Calculated values (r2SCAN, GPAW 26.7.0) of the defect formation energy and maximum gap near the Fermi level are tabulated for 9 point defects in crystals that contain boron.

| crystal | crystal structure | defect | defect formation energy (eV) | max. gap near the Fermi level (eV) |
|---|---|---|---|---|
| InBF4 | Pnma | F vacancy (site 1 of 3), cell of 23 atoms | 6.1 | 2.0 |
| B12AsP | R3m | B-on-P antisite, cell of 56 atoms | 4.6 | 2.5 |
| Al3B2AsP4 | R3m | B-on-Al antisite (site 3 of 3), cell of 40 atoms | 0.9 | 0.5 |
| BAs | – | As-on-B antisite, sheet, cell of 32 atoms | -0.3 | 1.4 |
| B2PN | R3m | P vacancy, cell of 27 atoms | 2.6 | 1.0 |
| SiB3 | Imma | B interstitial, cell of 33 atoms | 3.7 | 0.8 |
| Al3BAs2P2 | P3m1 | As vacancy (next to 1 Al and 3 B), cell of 31 atoms | 2.2 | 0.5 |
| B6PN5 | R3 | P-on-B antisite (site 1 of 4), cell of 48 atoms | 7.1 | 1.8 |
| Al3B5N8 | Cm | B-on-Al antisite (site 2 of 3), cell of 32 atoms | 0.0 | 3.5 |

The defect formation energy ranges from -0.3 eV for the As-on-B antisite in BAs to 7.1 eV for the P-on-B antisite in B6PN5. Sorting by the defect formation energy gives no clear ordering of the maximum gap near the Fermi level. The 3 crystals that contain aluminium have a mean defect formation energy of 1.0 eV, the others one of 4.0 eV.

Defect energies are given for neutral defects, with atoms exchanged with the pure elements.